The following table covers 6 films with (100) faces. Their mean nearest-neighbour distance, work function and surface energy are not measured values but results of r2SCAN calculations that I carried out with the unnamed code.

| crystal | crystal structure | film | mean nearest-neighbour distance (Å) | work function (eV) | surface energy (J/m²) |
|---|---|---|---|---|---|
| Li2Mg(100) | Cmcm | 9.8 Å | 2.8625 | 3.515 | 0.6 |
| AlAg8(100) | I4/mmm | 12.8 Å | 2.8150 | 4.129 | 1.1 |
| AuSn4(100) | Ccce | 13.1 Å | 2.7989 | 4.345 | 0.5 |
| Ti2NiPtSi2(100) | Pmn2_1 | 3.7 Å | 2.4012 | 4.428 | 2.4 |
| FeSe2(100) | Pnnm | 11.8 Å | 2.3179 | 4.657 | 1.7 |
| HfTi5N6(100) | C2/m | 19.4 Å | 2.0973 | 2.730 | 1.8 |

Sorting the crystals by surface energy does not bring their work functions into any recognizable pattern. FeSe2(100) has the largest work function in the table, at 4.657 eV, while HfTi5N6(100) has the smallest, at 2.730 eV.